## Density and minimum direct gap for a set of crystals that contain strontium

For 9 crystals that contain strontium we tabulate the density and minimum direct gap. These are computed results, obtained with PBE using VASP 6.6.1.

```
crystal              density (g/cm³)  minimum direct gap (eV)
Cs5Sr2BiSb2 (I4mm)               4.2                     0.16
Sr2PtSeO6 (I4/m)                 7.0                     0.17
SrSnS3 (P6_3mc)                  3.8                     0.25
Na5SrCaP3 (I-4m2)                2.1                     0.81
Sr3ZrSn2O9 (Cmmm)                5.8                     2.65
Sr2CaWO6 (Fm-3m)                 5.7                     2.85
Sr2SnO4 (I4/mmm)                 5.5                     2.92
BaSrZrHfO6 (F-43m)               6.7                     3.40
Cs2Sr2I3Cl3 (P-4m2)              3.3                     4.02
```

The largest minimum direct gap in the table belongs to Cs2Sr2I3Cl3, at 4.02 eV, and the smallest to Cs5Sr2BiSb2, at 0.16 eV. We find no clear pattern linking the density to the minimum direct gap in this set.